Mean nearest-neighbour distance, formation energy and band gap of crystals of space group P-3m1 that contain fluorine

Calculated values, PBEsol in the unnamed code: mean nearest-neighbour distance, formation energy and band gap for 12 crystals of space group P-3m1 that contain fluorine, one row per crystal. Mean atomic masses follow from the formulas alone.

| crystal | mean atomic mass (u) | mean nearest-neighbour distance (Å) | formation energy (eV/atom) | band gap (eV) |
|---|---|---|---|---|
| Li2AgHF2 | 27 | 2.0831 | −1.4027 | 0.00 |
| SrMg2F6 | 28 | 2.1119 | −3.5184 | 5.95 |
| Ca2SF2 | 30 | 2.4290 | −3.2328 | 3.59 |
| K2RhF6 | 33 | 2.1214 | −2.2203 | 0.00 |
| BaCa2F6 | 37 | 2.3536 | −3.8925 | 6.77 |
| Rb4VGaF12 | 38 | 2.0484 | −2.8345 | 1.24 |
| Rb4NbGaF12 | 41 | 2.0957 | −2.9608 | 3.41 |
| Rb4TaGaF12 | 46 | 2.0975 | −3.0022 | 4.28 |
| Cs2LiGaF6 | 46 | 2.1614 | −2.8502 | 6.42 |
| SrCd2F6 | 47 | 2.3268 | −2.7507 | 3.64 |
| TiTl2F6 | 63 | 2.1077 | −2.7404 | 3.85 |
| SrPb2F6 | 68 | 2.5164 | −2.8799 | 4.64 |

Where the formation energy is higher, the band gap is usually smaller. The rule is not strict. Cs2LiGaF6 and Ca2SF2 do not fit the trend: formation energy −2.8502 eV/atom against −3.2328 eV/atom, yet band gap 6.42 eV against 3.59 eV, so the band gap of Cs2LiGaF6 is larger. The formation energy hardly separates Rb4VGaF12 from Cs2LiGaF6 (−2.8345 eV/atom against −2.8502 eV/atom), while the band gap does: 1.24 eV against 6.42 eV. In Rb4VGaF12 1.24 eV, Rb4NbGaF12 3.41 eV, Rb4TaGaF12 4.28 eV, where only one element changes down a group, the band gap increases every time.

I should keep in mind that some of these crystals are only hypothetical. The calculations say nothing about whether they can be made.